Using VASP at the PBEsol level, I obtained the density of states near the Fermi level and surface energy for 11 films with (100) faces that contain nitrogen, as tabulated below.

```
crystal,crystal structure,film,DOS within 0.2 eV of the Fermi level (states/eV per atom),surface energy (J/m²)
WMoN2(100),Pmm2,7.1 Å,0.6,2.2
CaN2(100),I4/mmm,8.9 Å,0.6,0.7
WMoN(100),I-4m2,4.2 Å,0.9,2.2
TaMoN(100),P4/nmm,7.7 Å,0.7,3.5
Zr4CN(100),Cmmm,7.6 Å,0.8,2.3
MgGaN(100),P4/nmm,4.8 Å,0.2,1.6
HfTi5N6(100),C2/m,13.6 Å,0.4,2.9
ZrTi4N5(100),C2/m,13.1 Å,0.4,2.8
VWN2(100),Imm2,8.4 Å,0.4,2.9
HfTiN(100),Pmn2_1,9.4 Å,0.8,2.7
Nb2AlN3(100),C2/m,4.7 Å,0.5,3.0
```

No consistent trend links the surface energy to the density of states near the Fermi level among these crystals.